## Data on distance to the site's neighbours and change in volume per atom for selenium-doped crystals

This table gives the distance to the site's neighbours and change in volume per atom of 11 selenium-doped crystals. Every value was computed with PBE using the unnamed plane-wave code.

```
crystal     crystal structure                      defect  mean distance to neighbours (Å)  change in volume (%)
GaN               zinc blende  Se-doped, cell of 32 atoms                            2.390                 5.755
VRuN                    I-4m2  Se-doped, cell of 30 atoms                            2.396                 4.806
AlN               zinc blende  Se-doped, cell of 54 atoms                            2.288                 3.063
AlGa2As2P                P3m1  Se-doped, cell of 24 atoms                            2.587                 1.568
Ga3AsP2                    Cm  Se-doped, cell of 36 atoms                            2.570                 1.102
AlIn2As3                 P3m1  Se-doped, cell of 48 atoms                            2.768                 0.671
MgS                 rock salt  Se-doped, cell of 54 atoms                            2.679                 0.616
Cs2BrCl                  R-3m  Se-doped, cell of 28 atoms                            3.701                 0.317
Nb4As3P                    C2  Se-doped, cell of 32 atoms                            2.611                 0.003
AlGa3Sb2P2                 Cm  Se-doped, cell of 32 atoms                            2.620                -0.744
Mg4Te3S                  P3m1  Se-doped, cell of 32 atoms                            2.617                -1.598
```

At 3.701 Å, the distance to the site's neighbours of Se-doped Cs2BrCl is the largest listed. Se-doped AlN sits at the other end with 2.288 Å. Change in volume per atom and distance to the site's neighbours tend to move in opposite directions here: where the change in volume per atom is larger, the distance to the site's neighbours is usually smaller. Se-doped AlIn2As3 and Se-doped Nb4As3P run against this tendency: Se-doped AlIn2As3 has the larger change in volume per atom of the two (0.671 % against 0.003 %), yet its distance to the site's neighbours is larger (2.768 Å against 2.611 Å). Averaged over the 3 crystals that contain nitrogen, the distance to the site's neighbours is 2.358 Å. For the rest, it is 2.769 Å.